Calculated maximum zone-centre phonon frequency without LO shift, bulk modulus and minimum optical phonon frequency of crystals of space group Amm2

This table summarizes maximum zone-centre phonon frequency without LO shift, bulk modulus and minimum optical phonon frequency of 12 crystals of space group Amm2, as computed at the PET-OMat-S level with UPET.

```
crystal,"max. phonon at Γ, no LO shift (cm⁻¹)",bulk modulus (GPa),min. optical phonon at Γ (cm⁻¹)
TiCrH,1711,169.3,223.8
ZrMoH,1515,149.4,158.5
HfNb3CN3,701,259.9,120.6
NbFePb2O6,672,96.6,43.7
Nb2CrWN4,649,312.1,116.4
HfNbSi4,427,140.2,112.2
Zr2HfAl3Ni3,328,132.4,103.6
Mg7ZnTe2Se6,306,42.1,40.1
Ni2CuSn,243,148.1,79.6
PdPt5Ge3,242,172.6,41.9
Y3Sc3FeSb2,223,62.0,66.5
La2AuPt,124,74.9,57.4
```

In general, maximum zone-centre phonon frequency without LO shift and minimum optical phonon frequency rise together in this set. This does not hold for NbFePb2O6 and Zr2HfAl3Ni3: NbFePb2O6 has the higher maximum zone-centre phonon frequency without LO shift (672 cm⁻¹ against 328 cm⁻¹), but its minimum optical phonon frequency is lower (43.7 cm⁻¹ against 103.6 cm⁻¹). The highest minimum optical phonon frequency in the table belongs to TiCrH (223.8 cm⁻¹), the lowest to Mg7ZnTe2Se6 (40.1 cm⁻¹). No conclusion on whether these crystals can be made follows from the calculations, and some have never been made.